We calculated the density and mean nearest-neighbour distance of 16 crystals of space group Imm2 with PBE, running VASP, and the values are set out in the table below. The mean atomic mass was derived from the formula of each crystal rather than from the calculations.

```
crystal,density (g/cm³),mean atomic mass (u),mean nearest-neighbour distance (Å)
TiSi4C5,3.32,22,1.9067
MoSi2C3,4.59,31,1.9135
NaLi2Ag2F5,4.51,35,2.1872
Al3Ni,3.95,35,2.4732
TiTa2NbO8,7.42,53,2.0175
ZrHfNb2VN5,8.76,58,2.1832
Sc2GeSe3S,4.42,62,2.6452
SiGe4,4.54,64,2.4562
TiAl2Co2W,8.37,67,2.5092
SiGe9,4.83,68,2.4650
Ga2SbAs2P,4.64,74,2.4942
Pd3PtSiGe3,9.98,95,2.5545
Rh3Ru,12.16,102,2.6737
Ta3AsP2,11.43,113,2.5420
Pb3SeS2,7.51,127,2.9883
MgHg2Te3,6.21,135,2.8402
```

Among the crystals of the table, Pb3SeS2 had the largest mean nearest-neighbour distance, at 2.9883 Å, and TiSi4C5 the smallest, at 1.9067 Å. In most cases, a crystal with a higher mean atomic mass than another also had a larger mean nearest-neighbour distance. An exception was found in Ga2SbAs2P and Sc2GeSe3S. Although the mean atomic mass was higher for Ga2SbAs2P (74 u) than for Sc2GeSe3S (62 u), the mean nearest-neighbour distance of Ga2SbAs2P was smaller: 2.4942 Å against 2.6452 Å.